This table gives the density of states near the Fermi level, volume per atom and density of 15 crystals of two elements as calculated with PBE in VASP. No calculation enters the mean atomic mass, which follows from the composition given by each formula.

| crystal | structure | mean atomic mass (u) | DOS within 0.2 eV of the Fermi level (states/eV per atom) | volume per atom (Å³) | density (g/cm³) |
|---|---|---|---|---|---|
| Co3Ru | Cmc2_1 | 69.47 | 1.271 | 11.544 | 9.99 |
| AlSi3 | P-6m2 | 27.81 | 0.387 | 14.921 | 3.09 |
| NbPd3 | I4/mmm | 103.04 | 0.494 | 15.579 | 10.98 |
| WMo6 | C2/m | 108.51 | 0.618 | 15.865 | 11.36 |
| TaAl2 | P6/mmm | 78.30 | 0.661 | 16.335 | 7.96 |
| Ta3Al5 | Pmmm | 84.72 | 0.505 | 16.390 | 8.58 |
| ZnAu4 | R-3m | 170.65 | 0.300 | 17.358 | 16.32 |
| Ti3Nb | Imm2 | 59.13 | 1.303 | 17.536 | 5.60 |
| CrP | zinc blende | 41.48 | 0.581 | 18.584 | 3.71 |
| Ge7C | P-43m | 65.05 | 0.095 | 20.546 | 5.26 |
| InAg | P4/mmm | 111.34 | 0.361 | 21.299 | 8.68 |
| YAu | CsCl type | 142.94 | 0.604 | 23.394 | 10.15 |
| AgSb3 | Cu3Au type | 118.29 | 0.619 | 25.609 | 7.67 |
| Ge3Pb | P-4m2 | 106.27 | 0.143 | 28.430 | 6.21 |
| PrY | R-3m | 114.91 | 3.506 | 32.731 | 5.83 |

Of all crystals in the table, PrY has the highest density of states near the Fermi level, at 3.506 states/eV per atom, and Ge7C the lowest, at 0.095 states/eV per atom. In these data the density of states near the Fermi level does not follow the volume per atom in any evident way.